None of the values below were measured. The mean nearest-neighbour distance, maximum zone-centre phonon frequency without LO shift, density and band gap of these 6 crystals that contain antimony were calculated with AM05 in Quantum ESPRESSO.

```
crystal      structure  mean nearest-neighbour distance (Å)  max. phonon at Γ, no LO shift (cm⁻¹)  density (g/cm³)  band gap (eV)
LiScRhSb         F-43m                                 2.75                                   385            7.141          0.956
LiYRhSb          F-43m                                 2.84                                   349            7.527          0.850
BaLiSb           P-6m2                                 3.05                                   345            4.710          0.635
GaAlSb2          P-4m2                                 2.66                                   324            4.877          0.431
GaInSb2          P-4m2                                 2.71                                   198            5.608          0.000
Ir2Sb     antifluorite                                 2.59                                   229           15.668          0.000
```

LiScRhSb tops the list for maximum zone-centre phonon frequency without LO shift with 385 cm⁻¹, while GaInSb2 comes last with 198 cm⁻¹. As a rule, maximum zone-centre phonon frequency without LO shift and band gap rise together in this table. Split the table in two. The 3 crystals that contain lithium average 360 cm⁻¹ in maximum zone-centre phonon frequency without LO shift, the remainder 250 cm⁻¹.